Computed minimum direct gaps for crystals that contain yttrium

The minimum direct gaps reported here for 15 crystals that contain yttrium are calculated values. They were obtained with SIESTA 5.4.2, using revPBE. Structural relaxation was carried out with PBE before the calculations reported here. The column for the mean atomic mass contains no calculated results, since this quantity is determined by the formula.

| crystal | mean atomic mass (u) | minimum direct gap (eV) |
|---|---|---|
| YAl3O6 (C2/m) | 27 | 4.5 |
| YAlO3 (R-3c) | 33 | 5.1 |
| YVO4 (I4_1/a) | 34 | 2.7 |
| YSc4GaN6 (C2) | 35 | 1.4 |
| YSc4InN6 (C2) | 39 | 1.5 |
| YCoO3 (R3c) | 39 | 0.3 |
| LuYV2O8 (I-4m2) | 41 | 2.9 |
| Y3Sc2GaN6 (P4mm) | 43 | 0.3 |
| Y2InBN4 (Cm) | 45 | 0.3 |
| YSc2In2N5 (R3m) | 48 | 1.8 |
| YScInN3 (P3m1) | 48 | 2.1 |
| SrYTaZnO6 (F-43m) | 52 | 3.1 |
| YScTa2O8 (C2) | 52 | 3.9 |
| LaYTa2O8 (C2) | 60 | 4.2 |
| LuYO3 (R-3c) | 62 | 3.2 |

The mean minimum direct gap amounts to 3.3 eV for the 9 crystals that contain oxygen and to 1.2 eV for all other crystals in the table. No clear relation between the minimum direct gap and the mean atomic mass is apparent in this table.